The table lists the mean nearest-neighbour distance and density of 10 crystals that contain titanium, calculated with PET-OMat-S in UPET. The column of mean atomic mass is derived from the formula alone.

```
crystal,structure,mean nearest-neighbour distance (Å),mean atomic mass (u),density (g/cm³)
TiTaNb2,P4mm,2.849,103.66,9.58
Ti5Al10Rh,P4mm,2.752,38.25,4.04
Ti2W3,C2/m,2.717,129.45,13.29
Ti3Ni2Mo,P4/mmm,2.631,59.49,6.87
Ti2CuS4,spinel,2.309,41.07,3.80
Ti2S3O,Amm2,2.176,34.65,3.38
TiBe12,I4/mmm,2.160,12.00,2.32
ZrHf2Ti5N4,Amm2,2.123,61.96,7.51
TiTaC2,P-6m2,2.117,63.21,8.25
TiVO3,cubic perovskite,2.088,29.36,4.25
```

The density spans from 2.32 g/cm³ for TiBe12 to 13.29 g/cm³ for Ti2W3. A higher mean atomic mass mostly goes with a higher density. The trend does not hold for Ti2CuS4 and TiVO3. Although the mean atomic mass of Ti2CuS4 is higher (41.07 u versus 29.36 u), its density, 3.80 g/cm³, is lower than that of TiVO3, 4.25 g/cm³. Heavier atoms would raise the density of Ti2CuS4, but they occupy 17.9 Å³ each, compared with 11.5 Å³ in TiVO3. The larger volume per atom makes Ti2CuS4 the less dense of the two.